This table contains 18 point defects in crystals that contain mercury. Their distance to the site's neighbours and change in volume per atom were computed with r2SCAN in VASP 6.6.1.

<table>
<tr><th>crystal</th><th>crystal structure</th><th>defect</th><th>mean distance to neighbours (Å)</th><th>change in volume (%)</th></tr>
<tr><td>Cu2HgBr4</td><td>I-42m</td><td>Ag-doped, cell of 35 atoms</td><td>2.676</td><td>-0.8</td></tr>
<tr><td>CdHgTeSe</td><td>Pmm2</td><td>12.5% Sb</td><td>2.732</td><td>-0.2</td></tr>
<tr><td>Cd3Hg3SeS5</td><td>P3m1</td><td>6.67% Bi</td><td>2.803</td><td>2.3</td></tr>
<tr><td>Cd3HgS4</td><td>P-43m</td><td>Ag-doped, cell of 32 atoms</td><td>2.512</td><td>-0.7</td></tr>
<tr><td>Hg8Te7Se</td><td>Pmm2</td><td>12.5% Al</td><td>2.701</td><td>-0.4</td></tr>
<tr><td>Ag3Hg</td><td>Cu3Au type</td><td>Sn-doped, cell of 32 atoms</td><td>2.968</td><td>0.6</td></tr>
<tr><td>InHgAsSe</td><td>R3m</td><td>Cd-doped, cell of 28 atoms</td><td>2.635</td><td>-0.2</td></tr>
<tr><td>HgPd</td><td>P4/mmm</td><td>10% Au</td><td>2.958</td><td>1.2</td></tr>
<tr><td>MgHgTeSe</td><td>R3m</td><td>P-doped, cell of 28 atoms</td><td>2.483</td><td>-1.3</td></tr>
<tr><td>Cd3Hg3Se4S2</td><td>P3m1</td><td>25% Sb</td><td>2.821</td><td>2.3</td></tr>
<tr><td>Hg2TeSe</td><td>R3m</td><td>Ag-doped, cell of 28 atoms</td><td>2.691</td><td>-1.2</td></tr>
<tr><td>KHgAs</td><td>P6_3/mmc</td><td>Al-doped, cell of 24 atoms</td><td>2.462</td><td>-0.4</td></tr>
<tr><td>Zn4HgTe5</td><td>I-4</td><td>Cd-doped, cell of 40 atoms</td><td>2.822</td><td>0.0</td></tr>
<tr><td>Zn3HgTe4</td><td>P3m1</td><td>16.7% Al</td><td>2.676</td><td>2.0</td></tr>
<tr><td>ZnHgS2</td><td>P6_3mc</td><td>Au-doped, cell of 32 atoms</td><td>2.457</td><td>-1.1</td></tr>
<tr><td>Ga2HgSe4</td><td>I-4</td><td>25% Bi</td><td>2.782</td><td>8.1</td></tr>
<tr><td>Cd5HgTe3S3</td><td>P3m1</td><td>16.7% Bi</td><td>2.931</td><td>0.3</td></tr>
<tr><td>MgHgSe2</td><td>P3m1</td><td>Au-doped, cell of 36 atoms</td><td>2.600</td><td>-0.2</td></tr>
</table>

A larger change in volume per atom is in general accompanied by a larger distance to the site's neighbours. One departure is seen for Ga2HgSe4 with 25% Bi, whose change in volume per atom of 8.1 % is larger than the 0.6 % of Sn-doped Ag3Hg, while its distance to the site's neighbours of 2.782 Å is smaller than the 2.968 Å of Sn-doped Ag3Hg. The distance to the site's neighbours ranges from 2.457 Å for Au-doped ZnHgS2 to 2.968 Å for Sn-doped Ag3Hg.